## The formation energy, Fermi velocity, density of states near the Fermi level and lattice parameter a of crystals with the rock-salt structure

This table collects 8 crystals with the rock-salt structure together with their formation energy, Fermi velocity, density of states near the Fermi level and lattice parameter a. The values come from calculations with rSCAN, run in GPAW 26.7.0.

```
crystal  formation energy (eV/atom)  mean Fermi velocity (×10⁵ m/s)  DOS within 0.2 eV of the Fermi level (states/eV per atom)  a (Å)
CoSi                         0.3064                           4.906                                                      0.664  4.636
WN                           0.2545                           8.326                                                      0.634  4.325
VC                          -0.5694                           4.869                                                      0.541  4.148
InC                          1.3601                           7.992                                                      0.505  4.778
YSe                         -2.0282                           8.572                                                      0.491  5.752
SnC                          1.2329                           6.555                                                      0.375  4.738
NbC                         -0.7210                           8.480                                                      0.351  4.467
TaC                         -0.7610                          10.003                                                      0.302  4.458
```

The largest lattice parameter a belongs to YSe (5.752 Å), and the smallest to VC (4.148 Å). The lattice parameter a does not follow the Fermi velocity in any clear way for these crystals. For VC 4.148 Å, NbC 4.467 Å, TaC 4.458 Å, where one element moves down its group and the rest stays the same, the lattice parameter a does not follow a single direction.